Point defects in crystals that contain hafnium: calculated defect formation energy and density of states near the Fermi level

This memo covers 13 point defects in crystals that contain hafnium. Their defect formation energy and density of states near the Fermi level come from PBEsol calculations run in VASP and are given in the table that follows.

```
crystal	crystal structure	defect	defect formation energy (eV)	DOS within 0.4 eV of the Fermi level (states/eV per atom)
HfTiN2	P4/mmm	Hf-on-Ti antisite, cell of 32 atoms	-0.185	0.4
ZrHfN2	R-3m	Hf-on-Zr antisite, cell of 28 atoms	0.025	0.3
Hf3TiNbC5	R3m	Ti-on-Hf antisite (site 1 of 3), cell of 30 atoms	0.415	0.2
HfSnSe2S2	–	Sn-on-S antisite, sheet, cell of 36 atoms	1.103	0.1
Hf3Ge2	P4/mbm	Hf vacancy (4-fold site), cell of 29 atoms	1.857	0.6
ZrHf	WC type	Zr vacancy, +3% biaxial strain in the (0001) plane, cell of 35 atoms	2.345	1.0
ZrHfTa2O8	Pm	Ta vacancy (site 1 of 2), cell of 23 atoms	2.566	0.3
Hf2Cu	I4/mmm	Hf-on-Cu antisite, −1% biaxial strain in the (001) plane, cell of 27 atoms	2.584	0.8
Hf2Mn	Fd-3m	Hf vacancy (14-fold site), cell of 23 atoms	3.698	1.0
Hf2Ti2CN3	P4/mmm	N vacancy (next to 4 Hf and 2 Ti), cell of 31 atoms	3.705	0.4
HfMoCN	P-6	Mo vacancy (3-fold site), cell of 35 atoms	3.957	0.3
HfCo2Si2	I4/mmm	Hf vacancy, cell of 24 atoms	4.176	0.5
Hf2TaC3	P-3m1	Hf vacancy, cell of 23 atoms	8.218	0.3
```

The density of states near the Fermi level and the defect formation energy of these crystals do not follow each other in any clear way. The defect formation energy spans a range from -0.185 eV for the Hf-on-Ti antisite in HfTiN2 up to 8.218 eV for the Hf vacancy in Hf2TaC3. The defect energies are for neutral defects, with atoms exchanged against the pure elements.